Calculations with SCAN in VASP 6.6.1 have given us the maximum atomic spin moments of 9 crystals of space group P4/mmm, which are set out in the table below. Before these calculations, the crystal structures had been relaxed with PBEsol. The column for mean atomic mass is derived from the formulas alone and required no calculation.

| crystal | max. spin moment of an atom (μB) | mean atomic mass (u) |
|---|---|---|
| FePt3 | 3.57 | 160.27 |
| Fe2PtRu | 3.22 | 101.96 |
| Hf5CrN6 | 2.90 | 85.71 |
| Fe2PdRu | 3.29 | 79.80 |
| Fe2NiRu | 2.95 | 67.86 |
| ScCrGa2 | 2.79 | 59.10 |
| Mn6GeSnC2 | 2.69 | 54.50 |
| La3TiAl2O9 | 0.56 | 44.17 |
| MgCoO2 | 1.14 | 28.81 |

- Looking across the table, the maximum atomic spin moment and the mean atomic mass mostly move together, so that a larger maximum atomic spin moment usually comes with a higher mean atomic mass.
- This tendency does not hold everywhere. Fe2PdRu has a larger maximum atomic spin moment than Fe2PtRu (3.29 μB against 3.22 μB), yet its mean atomic mass of 79.80 u is lower than the 101.96 u of Fe2PtRu.
- The mean maximum atomic spin moment of the 4 crystals that contain iron is 3.26 μB. The crystals that remain have a mean maximum atomic spin moment of 2.02 μB.
- The values Fe2NiRu 2.95 μB, Fe2PdRu 3.29 μB, Fe2PtRu 3.22 μB, where one element is replaced by the next one down its group, show no steady trend in the maximum atomic spin moment.